### Crystals that contain oxygen and their effective electron mass and band gap

The table that follows gathers 10 crystals that contain oxygen together with their effective electron mass and band gap. The values are not measured but calculated, with BLYP as implemented in Quantum ESPRESSO. Before these calculations, I relaxed the structures with a different method, PBEsol. Unlike the other columns, the mean atomic mass requires no calculation of the kind described here, since it is fixed by the formula. The band gaps reported here come from BLYP, which usually underestimates them compared with measurement.

| crystal | structure | mean atomic mass (u) | electron mass (mₑ) | band gap (eV) |
|---|---|---|---|---|
| Ba2ZnTeO6 | Fm-3m | 56.4 | 0.187 | 0.70 |
| ZnTeO4 | F-43m | 42.8 | 0.280 | 1.70 |
| GeO2 | P3_221 | 34.9 | 0.415 | 3.47 |
| NbAsO5 | P4/nmm | 35.4 | 0.484 | 3.42 |
| SiO2 | P3_221 | 20.0 | 0.507 | 5.90 |
| LaYAl2O6 | P4/mmm | 37.8 | 0.555 | 3.34 |
| LaAlO3 | R-3c | 42.8 | 0.898 | 4.22 |
| ZrSO | P-4m2 | 46.4 | 1.139 | 1.40 |
| TiSiSn2O8 | P-1 | 36.8 | 1.294 | 1.93 |
| NbPO5 | P4/nmm | 29.1 | 1.787 | 3.36 |

There is a tendency, though not a strict one, for the band gap to decrease as the mean atomic mass increases. I note an exception in LaAlO3 and NbPO5. Although LaAlO3 has a higher mean atomic mass (42.8 u) than NbPO5 (29.1 u), its band gap of 4.22 eV is larger than the 3.36 eV found for NbPO5.